Below are 6 films with (010) faces that contain nickel with their work function and density of states near the Fermi level. The values were calculated with LDA, using CP2K. These values rest on structures relaxed with r2SCAN.

```
crystal          crystal structure    film  work function (eV)  DOS within 0.2 eV of the Fermi level (states/eV per atom)
CoNiGe2(010)                Pmc2_1  17.6 Å               4.489                                                        0.4
NiSb2(010)                    Pnnm   9.4 Å               4.712                                                        0.5
YAl3Ni(010)                   Pnma   6.0 Å               4.129                                                        0.7
ZrNi(010)                     Cmcm   9.9 Å               3.867                                                        0.9
Ni3Ag2Sn2(010)                  Cm   4.0 Å               4.702                                                        0.9
Ti2Ni2SiGe(010)             P2_1/m   7.3 Å               4.502                                                        1.0
```

For this set, the density of states near the Fermi level and the work function appear unrelated. The density of states near the Fermi level ranges from 0.4 states/eV per atom for CoNiGe2(010) to 1.0 states/eV per atom for Ti2Ni2SiGe(010).